For 9 crystals of space group P-3m1, the formation energy and c-axis Drude plasma energy given here were obtained from r2SCAN calculations carried out with the unnamed code.

```
crystal	formation energy (eV/atom)	c-axis Drude plasma energy (eV)
CuAgSn2	0.051	6.235
TiCuS2	-1.074	2.077
Ti3C2N	-1.382	4.207
Al3NiRu2	-0.780	4.879
In2Au2Sn	-0.158	7.618
Ga3Ni2	-0.428	4.643
Al3Ni2Ru	-0.693	5.204
In3Au2	-0.225	7.304
TiAl3Ni2	-0.524	5.109
```

The formation energy is highest for CuAgSn2, at 0.051 eV/atom, and lowest for Ti3C2N, at -1.382 eV/atom. The c-axis Drude plasma energy and the formation energy tend to rise together: where the c-axis Drude plasma energy is higher, the formation energy is mostly higher too. The tendency does not hold for every pair. Al3Ni2Ru has the higher c-axis Drude plasma energy (5.204 eV against 4.643 eV for Ga3Ni2), yet its formation energy of -0.693 eV/atom is lower than that of Ga3Ni2, at -0.428 eV/atom. Taken separately, the 3 crystals that contain titanium average -0.993 eV/atom in formation energy, and the rest average -0.372 eV/atom.